### Comparing change in volume per atom, distance to the site's neighbours and density of states near the Fermi level across point defects in crystals that contain vanadium

The table lists 6 point defects in crystals that contain vanadium together with their change in volume per atom, distance to the site's neighbours and density of states near the Fermi level. All values were calculated with LAK in VASP 6.6.1.

```
crystal,crystal structure,defect,change in volume (%),mean distance to neighbours (Å),DOS within 0.4 eV of the Fermi level (states/eV per atom)
ZrV2,cubic Laves,25% Ti,-2.49,3.054,1.8
V3Sn,Pm-3n,16.7% Mo,1.28,2.918,1.0
V3Ge,Pm-3n,16.7% Mo,2.06,2.808,1.0
V2Co3Si4,P-3m1,16.7% Pd,3.41,2.507,0.5
Ti3VC2N2,R3m,25% S,6.37,2.521,0.5
VB2,P6/mmm,25% W,2.99,2.343,0.4
```

The largest distance to the site's neighbours in this set belongs to ZrV2 with 25% Ti, and the smallest distance to the site's neighbours belongs to VB2 with 25% W. Their values are 3.054 Å and 2.343 Å. On the whole, a higher density of states near the Fermi level goes with a larger distance to the site's neighbours in this table. A few crystals may not follow this.